This table gives calculated values of the net spin moment per atom and density for 11 crystals that contain sulfur. The calculations used rVV10 as implemented in the unnamed code. The column for mean atomic mass is derived from the formula rather than from the calculations.

| crystal | mean atomic mass (u) | net moment per atom (μB) | density (g/cm³) |
|---|---|---|---|
| CrGa2S4 (P-3m1) | 45.7 | 0.484 | 3.64 |
| Ti3VSe2S6 (P3m1) | 45.4 | 0.071 | 3.77 |
| VSnS4 (C2/m) | 49.6 | 0.123 | 3.94 |
| VGe2AsS5 (P3m1) | 47.9 | 0.222 | 3.97 |
| CrGaS2Br2 (Pmm2) | 57.6 | 0.500 | 4.13 |
| Mn2SeS (P4mm) | 55.2 | 0.000 | 4.39 |
| Mn2Ge2TeSe2S (Pm) | 71.6 | 1.217 | 5.14 |
| ReSn2S6 (P-3m1) | 68.4 | 0.097 | 5.21 |
| VTeS (P3m1) | 70.2 | 0.344 | 5.25 |
| VMoSe3S (P3m1) | 69.3 | 0.155 | 5.64 |
| Re2TeSeS2 (P3m1) | 107.2 | 0.076 | 8.44 |

As a rule, the crystals with the higher density are also those whose mean atomic mass is higher. One counterexample is VMoSe3S, whose density of 5.64 g/cm³ is higher than that of Mn2Ge2TeSe2S (5.14 g/cm³), although its mean atomic mass, 69.3 u, is lower than the 71.6 u of Mn2Ge2TeSe2S. Density equals the mean atomic mass divided by the volume per atom. For Mn2Ge2TeSe2S the volume per atom is 23.1 Å³, against 20.4 Å³ for VMoSe3S, and this explains why Mn2Ge2TeSe2S is the less dense crystal despite its heavier atoms. The 3 crystals that contain tellurium have a mean density of 6.28 g/cm³, compared with 4.34 g/cm³ for the others.